The table below gives the Fermi velocity and degree of spin polarisation near the Fermi level of 13 crystals of space group P-6m2, calculated with PBEsol in FLEUR. Before these calculations, all structures were relaxed with PBE. The mean atomic mass comes from the formula of each crystal rather than from the calculations.

```
crystal  mean Fermi velocity (×10⁵ m/s)  degree of spin polarisation (%)  mean atomic mass (u)
Mn2BiSb                             5.1                                0                 110.2
Co3Ir                               2.7                               15                  92.3
CoRhRu2                             4.0                                4                  91.0
Fe2TeSe                             2.7                               47                  79.6
Co2NiPd                             3.0                               69                  70.7
Co2CuRu                             3.2                               24                  70.6
Co2NiRu                             2.6                               46                  69.4
Co3Mo                               3.1                               35                  68.2
MnZn3                               4.2                               15                  62.8
Co2NiCu                             3.1                               65                  60.0
MnMoN2                              1.8                               54                  44.7
NbCrN2                              2.3                               38                  43.2
ZrCrN2                              3.7                               26                  42.8
```

At 5.1 ×10⁵ m/s, the Fermi velocity of Mn2BiSb is the highest in the set. At the other end is MnMoN2, with 1.8 ×10⁵ m/s. On the whole, the degree of spin polarisation near the Fermi level and the Fermi velocity move in opposite directions: a higher degree of spin polarisation near the Fermi level mostly goes with a lower Fermi velocity.

One exception is Co2NiPd. Its degree of spin polarisation near the Fermi level of 69 % is higher than the 38 % of NbCrN2, but its Fermi velocity, 3.0 ×10⁵ m/s, is higher than that of NbCrN2, 2.3 ×10⁵ m/s. Co3Mo and Co3Ir also run against the tendency: Co3Mo has the higher degree of spin polarisation near the Fermi level (35 % against 15 %), yet its Fermi velocity is higher (3.1 ×10⁵ m/s against 2.7 ×10⁵ m/s). On average, the Fermi velocity is 2.6 ×10⁵ m/s for the 3 crystals that contain nitrogen, and 3.4 ×10⁵ m/s for the rest.